### Results for crystals that contain tantalum: formation energy, maximum zone-centre phonon frequency without LO shift, mean nearest-neighbour distance and minimum optical phonon frequency

Below are 14 crystals that contain tantalum with their formation energy, maximum zone-centre phonon frequency without LO shift, mean nearest-neighbour distance and minimum optical phonon frequency, each calculated with MACE-MPA-0 using MACE.

| crystal | structure | formation energy (eV/atom) | max. phonon at Γ, no LO shift (cm⁻¹) | mean nearest-neighbour distance (Å) | min. optical phonon at Γ (cm⁻¹) |
|---|---|---|---|---|---|
| TaAl3Cu2 | P4mm | −0.13 | 273.81 | 2.6154 | 62.17 |
| Ta3Nb5N8 | P3m1 | −1.09 | 562.19 | 2.2222 | 48.41 |
| TaSnPb2O6 | Fm-3m | −1.85 | 533.94 | 2.2063 | −151.96 |
| TaAl12 | Im-3 | −0.08 | 314.06 | 2.7525 | 126.14 |
| TaSbSe5 | I4mm | 0.01 | 252.81 | 2.5251 | −40.26 |
| Ba2TaIrO6 | P4/mmm | −2.44 | 638.78 | 2.1875 | 65.02 |
| LiTaNbHO6 | R3 | −2.36 | 1346.96 | 1.7686 | −1440.79 |
| LaTa2AlO8 | P2 | −3.15 | 810.30 | 1.9543 | 32.52 |
| TaCrAlC | P6_3mc | −0.37 | 550.77 | 2.2026 | 67.71 |
| TaBiP4O10 | Pc | −1.88 | 919.25 | 1.6733 | 25.00 |
| Hf2Ta3MoC6 | Cm | −0.69 | 731.62 | 2.2111 | 66.94 |
| Ta3NbN4O4 | Cm | −1.96 | 923.96 | 1.9638 | 46.21 |
| TaCrN2 | Imm2 | −0.76 | 493.09 | 2.1141 | 170.65 |
| HfTi2TaSi4 | Pmm2 | −0.43 | 370.99 | 2.5947 | 44.54 |

Of all the crystals listed, TaSbSe5 has the highest formation energy (0.01 eV/atom) and LaTa2AlO8 the lowest (−3.15 eV/atom). As a rule, the formation energy is lower where the maximum zone-centre phonon frequency without LO shift is higher, with some exceptions. The trend does not hold for TaBiP4O10 and Ba2TaIrO6. With 919.25 cm⁻¹ against 638.78 cm⁻¹, TaBiP4O10 has the higher maximum zone-centre phonon frequency without LO shift, and still its formation energy, at −1.88 eV/atom, is higher than that of Ba2TaIrO6, at −2.44 eV/atom. Crystals that contain oxygen, 6 in this table, average −2.27 eV/atom in formation energy, while the others average −0.44 eV/atom. The table lists imaginary phonon frequencies as negative numbers. A structure with any of these is not stable in the form shown. One caution: calculations of this type do not show which of these crystals can be made, and some of them exist only on paper.